The following table gathers calculated values of the ionisation energy, electron affinity, mean nearest-neighbour distance and surface energy for 14 films that contain platinum. All of them come from PBEsol calculations carried out in Quantum ESPRESSO.

| crystal | crystal structure | film | ionisation energy (eV) | electron affinity (eV) | mean nearest-neighbour distance (Å) | surface energy (J/m²) |
|---|---|---|---|---|---|---|
| K4NiPt(11-20) | R-3m | 5.3 Å | 2.0 | 1.9 | 3.1026 | 0.2 |
| ZrPtSi(110) | half-Heusler | 10.7 Å | 3.9 | 3.8 | 2.5464 | 2.2 |
| ZrPtGe(110) | half-Heusler | 8.7 Å | 4.0 | 4.0 | 2.5746 | 2.1 |
| PtTeS(11-20) | P3m1 | 3.8 Å | 4.6 | 4.0 | 2.2938 | 0.6 |
| HfPtGe(110) | half-Heusler | 4.3 Å | 4.2 | 4.0 | 2.5518 | 2.0 |
| Ti2NiPtGe2(11-20) | R3m | 8.1 Å | 4.2 | 4.2 | 2.3892 | 2.2 |
| TiPtGe2(100) | Pmn2_1 | 3.7 Å | 4.3 | 4.2 | 2.4664 | 1.4 |
| PtGeSe(100) | Pca2_1 | 9.0 Å | 4.8 | 4.7 | 2.4100 | 1.1 |
| NiPtTe2(11-20) | R3m | 3.9 Å | 5.0 | 4.8 | 2.4857 | 0.7 |
| PdPtTe2(11-20) | R3m | 4.0 Å | 5.2 | 4.9 | 2.5483 | 0.6 |
| PtP2(001) | Pa-3 | 5.7 Å | 5.4 | 4.9 | 2.2072 | 1.4 |
| CoPtSeO(11-20) | R3m | 6.1 Å | 5.0 | 4.9 | 1.9711 | 0.8 |
| PtI2(010) | P2_1/c | 17.0 Å | 5.5 | 5.0 | 2.5822 | 0.5 |
| PtSnS4(110) | Imma | 7.6 Å | 5.8 | 5.3 | 2.3613 | 0.6 |

Crystals with a higher ionisation energy mostly show a larger electron affinity too, even if a few do not follow this pattern. One exception is PtTeS(11-20): its ionisation energy of 4.6 eV is higher than that of Ti2NiPtGe2(11-20) (4.2 eV), but its electron affinity, 4.0 eV, is smaller than the 4.2 eV of Ti2NiPtGe2(11-20). The electron affinity is largest for PtSnS4(110) (5.3 eV) and smallest for K4NiPt(11-20) (1.9 eV).